# Shear modulus and volume per atom of crystals of space group Cm

The table collects PET-MAD-S 1.6 results from UPET for the shear modulus and volume per atom of 10 crystals of space group Cm.

| crystal | shear modulus (GPa) | volume per atom (Å³) |
|---|---|---|
| Al5InSbAs3P2 | 36.70 | 23.9 |
| Mg10Al3Tl | 23.88 | 21.6 |
| Mg5Zn3Se4S4 | 22.76 | 23.2 |
| Ga6Sb4AsP | 34.83 | 26.2 |
| Al2In3Sb4As | 23.89 | 31.2 |
| Ta2Nb4AsP5 | 98.00 | 16.1 |
| AlGaS3 | 36.87 | 19.1 |
| TaW3Si6Ge2 | 156.44 | 14.0 |
| In4Sb3P | 22.05 | 32.4 |
| AlGa5SbP5 | 43.97 | 21.6 |

Of all crystals listed, TaW3Si6Ge2 shows the highest shear modulus, at 156.44 GPa, while In4Sb3P shows the lowest, at 22.05 GPa. The volume per atom mostly decreases as the shear modulus increases: a higher shear modulus usually comes with a smaller volume per atom. Al5InSbAs3P2 departs from this trend: its shear modulus is higher than that of Mg10Al3Tl (36.70 GPa against 23.88 GPa), yet its volume per atom is larger (23.9 Å³ against 21.6 Å³). Close agreement in shear modulus, 23.88 GPa for Mg10Al3Tl and 23.89 GPa for Al2In3Sb4As, comes with a clear difference in volume per atom, 21.6 Å³ and 31.2 Å³.